**Formation energy and volume per atom for a set of crystals of space group Im-3m**

Listed below are the formation energy and volume per atom of 17 crystals of space group Im-3m. All values were obtained from calculations with SevenNet-0 in SevenNet 0.13.0.

\begin{tabular}{lrr}
\hline
crystal & formation energy (eV/atom) & volume per atom (Å³) \\
\hline
Ta3NbAl12 & -0.3814 & 16.0 \\
WMo7 & -0.0105 & 16.0 \\
Mn3Zn4Cu & 0.0684 & 13.7 \\
V3Sb7 & -0.0614 & 22.4 \\
Pt3Si7 & -0.2298 & 15.8 \\
MnAl4 & -0.1810 & 17.7 \\
MnGa4 & -0.1805 & 17.6 \\
Mn3FeIr12 & -0.1197 & 13.9 \\
Ti3NbAl12 & -0.4690 & 15.8 \\
RbNa3Mg4F12 & -3.1835 & 12.8 \\
LaY3Al4O12 & -3.2550 & 10.5 \\
Nb4Co7Ge6 & -0.3951 & 13.5 \\
BaCa3Ti4O12 & -3.1166 & 12.1 \\
Hf4Co7Ge6 & -0.6193 & 14.2 \\
Al4CoNi3 & -0.6596 & 11.9 \\
TiMo7 & -0.1263 & 15.9 \\
Ta3In5 & 0.2823 & 20.7 \\
\hline
\end{tabular}

Crystals with a larger volume per atom mostly have a higher formation energy as well. Ta3NbAl12 and Mn3Zn4Cu run against this tendency. Although Ta3NbAl12 has the larger volume per atom (16.0 Å³, compared with 13.7 Å³ for Mn3Zn4Cu), its formation energy of -0.3814 eV/atom is lower than the 0.0684 eV/atom of Mn3Zn4Cu.